The table below gives the density of states near the Fermi level and change in volume per atom of 17 point defects in crystals that contain tantalum, as calculated with PBE in Quantum ESPRESSO 7.5.

```
crystal     crystal structure                                                              defect  DOS within 0.4 eV of the Fermi level (states/eV per atom)  change in volume (%)
Ta3CN2                   Amm2                                                            16.7% Bi                                                      0.351                 5.694
Ta6CN2                  P-31m                                           F-doped, cell of 27 atoms                                                      0.404                 1.522
Ba2HfTaO6              P4/mmm                                                             16.7% N                                                      0.000                 1.238
Ti2Ta2NbC5               C2/m                                                               10% B                                                      0.315                 0.887
TaW2MoP4                 Pmm2                                                            12.5% Nb                                                      0.422                 0.538
TiTaNb4N6                P3m1                                                             5.56% C                                                      0.323                 0.389
TaB2                   P6/mmm                                                              25% Nb                                                      0.329                 0.180
Ta3Sb                   Pm-3n                                          Sn-doped, cell of 32 atoms                                                      0.513                 0.148
Ta3AlC2              P6_3/mmc                                                              25% Zn                                                      0.283                 0.111
Ta2W2Mo                  I4mm                       10% Nb, +3% biaxial strain in the (001) plane                                                      0.590                 0.029
TaC                    I4/mmm  N-doped, −1.6% biaxial strain in the (001) plane, cell of 32 atoms                                                      0.294                -0.041
TaMo2N3                  Pmm2                                                              25% Nb                                                      0.449                -0.064
ZrTaSi2                  R-3m                                          Hf-doped, cell of 28 atoms                                                      0.510                -0.138
Ta                        bcc                                           V-doped, cell of 32 atoms                                                      1.307                -0.748
TaCo2Ag                P4/mmm                                                             12.5% V                                                      0.527                -0.843
TaCr2             cubic Laves                                                              25% Ti                                                      0.828                -0.849
TaMo                     Cmmm                                                              25% Mn                                                      0.709                -3.121
```

The change in volume per atom is largest for Ta3CN2 with 16.7% Bi (5.694 %) and smallest for TaMo with 25% Mn (-3.121 %). Where the change in volume per atom is larger, the density of states near the Fermi level is mostly lower. An exception is seen with F-doped Ta6CN2 and Ta3AlC2 with 25% Zn: F-doped Ta6CN2 has the larger change in volume per atom (1.522 % against 0.111 %), yet its density of states near the Fermi level (0.404 states/eV per atom) is higher than that of Ta3AlC2 with 25% Zn (0.283 states/eV per atom). The mean change in volume per atom is 1.885 % among the 4 crystals that contain nitrogen and -0.201 % among the others.